## Films with (010) faces that contain silicon and their surface energy and mean nearest-neighbour distance

Here we look at 11 films with (010) faces that contain silicon. For each one, SevenNet-0 calculations in SevenNet gave the surface energy and mean nearest-neighbour distance shown in the table.

\begin{tabular}{lrrrr}
\hline
crystal & crystal structure & film & surface energy (J/m²) & mean nearest-neighbour distance (Å) \\
\hline
NiPdSi2(010) & Pmn2\_1 & 5.3 Å & 1.09 & 2.3876 \\
ZrTiSi2(010) & Pmc2\_1 & 5.1 Å & 1.93 & 2.5143 \\
Si2N2O(010) & Cmc2\_1 & 8.3 Å & 2.12 & 1.6542 \\
Y2Al2SiGe(010) & Amm2 & 4.0 Å & 1.06 & 2.6788 \\
FeSiGe(010) & Ima2 & 11.4 Å & 0.93 & 2.3539 \\
Zn2SiO4(010) & Pbam & 4.7 Å & 0.86 & 1.8370 \\
HfSiO4(010) & Cmmm & 9.8 Å & 1.28 & 1.8587 \\
Ba6SiGeI4(010) & Fdd2 & 10.7 Å & 0.16 & 3.3538 \\
HfTiSi2(010) & P2\_1/m & 3.7 Å & 1.91 & 2.5730 \\
WMoSi4(010) & Cmmm & 11.8 Å & 1.17 & 2.5706 \\
VW3Si8(010) & Immm & 3.9 Å & 1.48 & 2.6002 \\
\hline
\end{tabular}

Start with the extremes: the mean nearest-neighbour distance is largest for Ba6SiGeI4(010), at 3.3538 Å, and smallest for Si2N2O(010), at 1.6542 Å. Compare the surface energy and mean nearest-neighbour distance columns: no clear pattern links them.